This table reports calculated distance to the site's neighbours, maximum gap near the Fermi level and change in volume per atom for 9 point defects in crystals that contain zinc. All values come from r2SCAN calculations performed in GPAW.

```
crystal,crystal structure,defect,mean distance to neighbours (Å),max. gap near the Fermi level (eV),change in volume (%)
Zn5HgSe6,Pm,8.33% Cl,2.673,0.93,2.38
Li4Zn4As3P,P-43m,"Cu-doped, cell of 24 atoms",2.502,1.23,-1.26
Zn4Te2SeS,Amm2,25% Cu,2.462,0.84,-3.25
ZnS,P6_3mc,12.5% P,2.371,1.53,0.10
Zn8Se3S5,P3m1,12.5% Cu,2.354,1.33,-1.36
CdZnS2,P3m1,"Al-doped, cell of 36 atoms",2.319,1.82,1.25
Rb3KZnP2,R3m,12.5% Se,2.316,0.89,2.79
MgZnCd2O4,Pm,"Y-doped, cell of 32 atoms",2.145,0.93,2.87
ZnGeO3,R3c,"In-doped, cell of 40 atoms",2.114,2.33,3.45
```

The data suggest an inverse tendency: where the change in volume per atom is larger, the distance to the site's neighbours is usually smaller. One departure from the trend concerns Zn5HgSe6 with 8.33% Cl and Zn8Se3S5 with 12.5% Cu. With 2.38 % against −1.36 %, Zn5HgSe6 with 8.33% Cl has the larger change in volume per atom, but its distance to the site's neighbours (2.673 Å) is larger than that of Zn8Se3S5 with 12.5% Cu (2.354 Å).